Calculated volume per atom, minimum direct gap and density of crystals of space group Cm

The following values of volume per atom, minimum direct gap and density for 7 crystals of space group Cm are calculated, not measured. The calculations used PBE as implemented in CP2K 2026.2.

```
crystal,volume per atom (Å³),minimum direct gap (eV),density (g/cm³)
TaNb2N3,10.9,0.66,10.380
YSc5InN7,12.2,1.10,5.102
Si2Ge3C5,11.8,1.19,4.722
AlGaInAs3,25.7,0.19,4.699
Ga3In2As2P3,24.3,0.37,4.652
LiPSe2,20.8,0.30,3.905
Al5AsP3N,18.9,0.36,2.787
```

Where the volume per atom is larger, the minimum direct gap is usually smaller, although the relation is not strict. YSc5InN7 and TaNb2N3 run against this trend. The volume per atom of YSc5InN7 is larger (12.2 Å³ versus 10.9 Å³), while its minimum direct gap is larger (1.10 eV versus 0.66 eV).